## Table of sheets that contain sulfur with effective hole mass and effective electron mass

Below are 13 sheets that contain sulfur. Their effective hole mass and effective electron mass were calculated with LDA. The program was PySCF. The atomic positions and cells had already been relaxed with PBE+D3(BJ).

| crystal | form | hole mass (mₑ) | electron mass (mₑ) |
|---|---|---|---|
| Sn2SeS3 | 2 layers | 0.457 | 0.345 |
| SnS2 | single layer | 0.437 | 0.358 |
| Pt3SnS8 | 2 layers | 0.792 | 0.382 |
| WMoSeS3 | 2 layers | 0.975 | 0.727 |
| Sb2TeSeS | single layer | 0.620 | 0.105 |
| Bi2S3 | 2 layers | 0.987 | 0.240 |
| WS2 | 4 layers | 0.585 | 0.586 |
| HfS3 | single layer | 0.454 | 0.382 |
| PtSnS4 | 3 layers | 0.815 | 0.665 |
| Sn3Se4S2 | single layer | 0.658 | 0.322 |
| SnSeS | single layer | 0.339 | 0.320 |
| MoS2 | single layer | 0.562 | 0.460 |
| WSeS | 3 layers | 0.620 | 0.526 |

Sort the crystals by effective electron mass. The effective hole mass then follows no clear trend. The largest effective electron mass in the table belongs to WMoSeS3, at 0.727 mₑ. The smallest belongs to Sb2TeSeS, at 0.105 mₑ.